**Crystals that contain scandium compared by elastic constant C13, longitudinal speed of sound and volume per atom**

Here we compare 9 crystals that contain scandium. For each one the table gives the elastic constant C13, longitudinal speed of sound and volume per atom. The values come from PET-MAD-S 1.6 calculations in UPET.

| crystal | structure | C13 (GPa) | longitudinal speed of sound (km/s) | volume per atom (Å³) |
|---|---|---|---|---|
| Cs2ScAgCl6 | P4/mmm | 9.5 | 3.3 | 29.6 |
| NaSc2AgTe3Se | P4/mmm | 34.3 | 4.3 | 25.7 |
| ScAlBiN3 | P3m1 | 80.0 | 6.2 | 12.0 |
| Sc2GaN3 | P3m1 | 126.6 | 6.6 | 13.3 |
| ScAl2In3N6 | P31m | 102.9 | 6.9 | 13.5 |
| ScHfN2 | R-3m | 122.5 | 7.0 | 11.5 |
| CaScGaN2 | R3m | 41.6 | 7.1 | 14.1 |
| Sc2Al2InN5 | R-3m | 89.7 | 8.9 | 10.3 |
| ScVN2 | R-3m | 153.8 | 9.5 | 9.7 |

The longitudinal speed of sound ranges from 3.3 km/s for Cs2ScAgCl6 to 9.5 km/s for ScVN2. The volume per atom and the longitudinal speed of sound tend to move in opposite directions. A larger volume per atom usually goes with a lower longitudinal speed of sound. An exception is CaScGaN2 against ScAlBiN3. Its volume per atom is larger (14.1 Å³ against 12.0 Å³), yet its longitudinal speed of sound is higher (7.1 km/s against 6.2 km/s).